Calculated maximum shift of a host atom and gap between filled and empty levels across point defects in crystals that contain cadmium

Listed below are 15 point defects in crystals that contain cadmium, each with its maximum shift of a host atom and gap between filled and empty levels as calculated with r2SCAN in the unnamed code.

| crystal | crystal structure | defect | max. shift of a host atom (Å) | gap between filled and empty levels (eV) |
|---|---|---|---|---|
| CdCu2SnS4 | I-42m | H interstitial, cell of 33 atoms | 0.65 | 0.000 |
| CdAg2GeTe4 | I-4 | Cd-on-Ge antisite, cell of 32 atoms | 0.21 | 0.000 |
| ZnCd5Hg2Se8 | Cm | Se vacancy (site 2 of 8), cell of 31 atoms | 1.27 | 1.341 |
| Cd2SnO4 | Pbam | Sn interstitial, cell of 29 atoms | 2.19 | 0.243 |
| Cd6TeSe5 | P3m1 | Te-on-Se antisite (site 5 of 5), cell of 36 atoms | 0.14 | 0.582 |
| ZnCd3O4 | P-43m | Cd vacancy, cell of 31 atoms | 0.18 | 0.000 |
| Zn3Cd2Te2S3 | R3m | S vacancy (site 2 of 3), cell of 29 atoms | 0.49 | 0.854 |
| MgCdSeS | P3m1 | S-on-Se antisite, cell of 36 atoms | 0.12 | 1.997 |
| Cd2SnS3 | P-3m1 | Ar interstitial, cell of 25 atoms | 2.20 | 0.465 |
| Cd5HgSe5S | R3 | Cd interstitial, cell of 25 atoms | 2.68 | 0.904 |
| Cd2SeS | I-42d | Se-on-S antisite, cell of 40 atoms | 0.09 | 1.249 |
| Cd5Se4S | Imm2 | Cd vacancy (next to 4 Se), cell of 29 atoms | 0.23 | 0.000 |
| Cd4Hg2Se5S | Cm | Cd vacancy (site 1 of 4), cell of 35 atoms | 0.27 | 0.000 |
| Cd2SiGeO6 | R3 | Cd-on-Ge antisite, cell of 40 atoms | 0.28 | 0.689 |
| Al4CdP4Se | R3m | Al-on-P antisite (site 1 of 4), cell of 40 atoms | 0.22 | 0.000 |

Between the Se-on-S antisite in Cd2SeS and the Cd interstitial in Cd5HgSe5S lies the full spread in maximum shift of a host atom, from 0.09 Å to 2.68 Å. Within this set, knowing the gap between filled and empty levels gives no clear indication of the maximum shift of a host atom. On average, the maximum shift of a host atom is 1.68 Å for the 3 crystals that contain tin, against 0.52 Å for the rest.